The table below lists the lattice parameter c, volume per atom and maximum zone-centre phonon frequency without LO shift of 13 crystals with the wurtzite structure. All values were calculated with MACE-MPA-0 in MACE 0.3.16.

```
crystal  c (Å)  volume per atom (Å³)  max. phonon at Γ, no LO shift (cm⁻¹)
SiC      5.080                10.620                                   835
AgH      5.242                11.468                                   960
CuO      5.156                11.543                                   429
MoN      6.353                12.018                                   564
MgO      5.176                12.110                                   513
InN      5.788                16.169                                   550
SiGe     6.512                21.871                                   320
MgSe     6.894                27.116                                   262
SiSn     6.961                27.373                                   304
GeSn     7.113                28.648                                   190
InAs     7.180                29.736                                   206
ZnTe     7.171                29.920                                   167
GePb     7.314                31.910                                   161
```

Of all the entries, GePb shows the largest volume per atom (31.910 Å³), while SiC shows the smallest volume per atom (10.620 Å³). As a rule, though with some deviations, the crystals whose lattice parameter c is larger are also those whose volume per atom is larger.

A counterexample is provided by AgH and CuO. With a lattice parameter c of 5.242 Å, AgH exceeds the 5.156 Å of CuO in this respect, yet its volume per atom is smaller: 11.468 Å³, as opposed to 11.543 Å³ for CuO. The 3 crystals that contain germanium have a mean volume per atom of 27.476 Å³, while the remaining crystals have a mean of 18.807 Å³.